This table contains 10 point defects in crystals that contain aluminium. For each, the maximum shift of a host atom, outward shift of the neighbours and defect formation energy were calculated with PET-MAD-S 1.6 in UPET.

```
crystal      crystal structure                                                                              defect  max. shift of a host atom (Å)  mean outward shift of neighbours (Å)  defect formation energy (eV)
AlIr3               Cu3Au type                                                        Al vacancy, cell of 31 atoms                          0.039                                 -0.04                         2.648
TaNbAl6                   C2/m                          Al vacancy (next to 8 Al, 3 Nb and 1 Ta), cell of 23 atoms                          0.090                                 -0.03                         2.267
BaAl4                   I4/mmm               Ba vacancy, +1.5% biaxial strain in the (001) plane, cell of 24 atoms                          0.039                                 -0.03                         1.781
Al5In2Sb6As                 Cm                                   In-on-Sb antisite (site 5 of 6), cell of 28 atoms                          0.117                                 -0.03                         2.179
Al3Pt2                   P-3m1                                                        Pt vacancy, cell of 44 atoms                          0.109                                 -0.01                         0.503
ScAl2              cubic Laves                                                 Al-on-Sc antisite, cell of 24 atoms                          0.066                                 -0.01                         2.651
AlIr                      P3m1  Al vacancy (site 3 of 4), −3% biaxial strain in the (0001) plane, cell of 31 atoms                          0.061                                 -0.01                         0.719
AlIn3Sb3As                 R3m                                                 As-on-Al antisite, cell of 32 atoms                          0.164                                  0.06                         0.521
AlGaAg2Se4                 I-4                                                 Ag-on-Ga antisite, cell of 32 atoms                          0.189                                  0.15                         2.432
AlGaInSb2As                 Pm                                   Sb-on-Ga antisite (site 1 of 2), cell of 24 atoms                          0.255                                  0.21                         1.827
```

Ordering the crystals by maximum shift of a host atom shows that the outward shift of the neighbours is generally larger where the maximum shift of a host atom is larger. Compared with the Al-on-Sc antisite in ScAl2, the In-on-Sb antisite in Al5In2Sb6As has a larger maximum shift of a host atom (0.117 Å against 0.066 Å) but an outward shift of the neighbours that is smaller (-0.03 Å against -0.01 Å). This pair runs against the tendency. The outward shift of the neighbours is largest for the Sb-on-Ga antisite in AlGaInSb2As, at 0.21 Å, and smallest for the Al vacancy in AlIr3, at -0.04 Å. The 3 crystals that contain indium have a mean outward shift of the neighbours of 0.08 Å, the others a mean of 0.00 Å. The defects are neutral, and their energies are for atoms exchanged with the pure elements.